# Crystals of two elements: volume per atom and density

We ran PBE calculations in the unnamed plane-wave code for 7 crystals of two elements. The table shows the resulting volume per atom and density. The mean atomic mass is not a calculated result. It follows from the formula.

| crystal | structure | volume per atom (Å³) | mean atomic mass (u) | density (g/cm³) |
|---|---|---|---|---|
| Li3S2 | P6/mmm | 32.69 | 17.0 | 0.9 |
| SiO2 | I4/mmm | 17.83 | 20.0 | 1.9 |
| LiS4 | P4/mmm | 19.58 | 27.0 | 2.3 |
| Y3S | P4/mmm | 26.17 | 74.7 | 4.7 |
| GaN2 | P6/mmm | 10.28 | 32.6 | 5.3 |
| CoSi2 | I4/mmm | 12.04 | 38.4 | 5.3 |
| Zr3S | P6_322 | 21.82 | 76.4 | 5.8 |

A higher density tends to go with a higher mean atomic mass. GaN2 is an exception. Its density is higher than that of Y3S (5.3 g/cm³ against 4.7 g/cm³), but its mean atomic mass is lower (32.6 u against 74.7 u). Although its atoms are heavier, Y3S is less dense than GaN2. Its volume per atom is 26.17 Å³, against 10.28 Å³ for GaN2. Since density is mass per atom over volume per atom, this explains it.